We used UPET 0.3.1 with PET-OMAD-S+D3(BJ) to calculate the Debye temperature, Young's modulus and density of 12 crystals of three elements, and the table summarizes what came out.

| crystal | structure | elastic Debye temperature (K) | Young's modulus (GPa) | density (g/cm³) |
|---|---|---|---|---|
| Cd4Se3S | P-43m | 174.59 | 37.5 | 5.6 |
| In5BiSb4 | R3m | 181.76 | 50.5 | 6.2 |
| Cd6SeS5 | Cm | 196.48 | 41.2 | 5.2 |
| ZnCdSe2 | P3m1 | 209.04 | 50.8 | 5.7 |
| Sr4Se3S | Pm-3m | 278.48 | 75.2 | 4.6 |
| Ga5As2P3 | Imm2 | 361.00 | 108.2 | 4.8 |
| Ru4Si3Ge | R3 | 465.14 | 253.8 | 9.1 |
| NaTaO3 | P4/mbm | 573.94 | 269.6 | 7.2 |
| GeSn3O8 | R-3 | 592.60 | 289.1 | 7.4 |
| AlGa5N6 | Cm | 629.68 | 262.5 | 5.8 |
| Ge5SnC6 | P31m | 654.51 | 315.9 | 6.2 |
| Si5SnC6 | P31m | 910.56 | 378.5 | 4.2 |

On the whole, crystals with a higher Young's modulus also tend to have a higher Debye temperature, although the trend is not without exceptions. In5BiSb4 and Cd6SeS5 go against this tendency: with a Young's modulus of 50.5 GPa, In5BiSb4 exceeds Cd6SeS5 (41.2 GPa) in this respect, yet its Debye temperature, 181.76 K, is lower than that of Cd6SeS5, 196.48 K. For the 3 crystals that contain tin, the mean Debye temperature comes to 719.22 K, and for the rest it comes to 341.12 K.